Computed Fermi velocity and density of states near the Fermi level for crystals that contain zinc

What follows are the calculated Fermi velocity and density of states near the Fermi level of 13 crystals that contain zinc. The method was LAK, and the program was VASP. The crystal structures were relaxed beforehand with PBE. The calculations did not produce the mean atomic mass. It follows from the formula of each crystal.

| crystal | structure | mean Fermi velocity (×10⁵ m/s) | DOS within 0.2 eV of the Fermi level (states/eV per atom) | mean atomic mass (u) |
|---|---|---|---|---|
| ZnCuO2 | P-4m2 | 2.404 | 0.4 | 40.2 |
| LiZnSn2 | P-3m1 | 10.129 | 0.3 | 77.4 |
| ZnSiSb2 | P3m1 | 3.754 | 0.2 | 84.2 |
| Ca2ZnPt | Amm2 | 5.201 | 0.5 | 85.2 |
| Zn2AgAu | Heusler | 14.707 | 0.2 | 108.9 |
| Zr2ZnPt | P4mm | 4.277 | 0.6 | 110.7 |
| Zn2SnPb | Pm | 11.808 | 0.4 | 114.2 |
| ZnHgBiCl | P3m1 | 4.085 | 0.2 | 127.6 |
| ZnSiBi2 | P3m1 | 3.828 | 0.3 | 127.9 |
| Zn2PbBi | Pm | 9.991 | 0.4 | 136.7 |
| ZnHgBiBr | P3m1 | 3.322 | 0.2 | 138.7 |
| Hf2ZnPt | P4mm | 4.191 | 0.5 | 154.4 |
| ZnPb3 | Fm-3m | 10.426 | 0.5 | 171.7 |

At the top of the Fermi velocity scale sits Zn2AgAu, with 14.707 ×10⁵ m/s. At the bottom sits ZnCuO2, with 2.404 ×10⁵ m/s. There is no clear link between the Fermi velocity and the density of states near the Fermi level in these crystals. Split the table in two. The 3 crystals that contain lead average 10.742 ×10⁵ m/s in Fermi velocity, and the remaining ones average 5.590 ×10⁵ m/s.